## Computed surface energy and work function across films that contain indium

Calculations with PBEsol in the unnamed plane-wave code gave the surface energy and work function of 12 films that contain indium, which are listed here.

```
crystal,crystal structure,film,surface energy (J/m²),work function (eV)
ScInN2(10-10),R-3m,5.6 Å,2.578,4.65
InPt3(311),Cu3Au type,7.2 Å,1.890,4.99
La2GaIn(110),P4/mmm,5.4 Å,0.880,2.89
Ti2InC(11-20),P6_3/mmc,6.2 Å,2.418,3.56
In4CuAg(110),Cmme,7.0 Å,0.670,4.19
V2In(100),I4/mmm,4.7 Å,2.104,3.74
InAgSe2(100),P4/nmm,5.9 Å,0.558,4.78
In2Ir(110),antifluorite,6.7 Å,1.127,4.45
GaIn(110),CsCl type,12.5 Å,0.504,3.97
ScIn3C3(11-20),P-6m2,3.8 Å,0.476,4.04
Sc4AlInN6(010),C2/m,4.7 Å,3.073,3.27
InSe(010),Pnnm,22.1 Å,0.598,4.30
```

Of the crystals listed, Sc4AlInN6(010) has the highest surface energy (3.073 J/m²) and ScIn3C3(11-20) the lowest surface energy (0.476 J/m²). Within this set, the work function does not follow the surface energy in any clear way. The 3 crystals that contain scandium have a mean surface energy of 2.042 J/m², the others one of 1.194 J/m².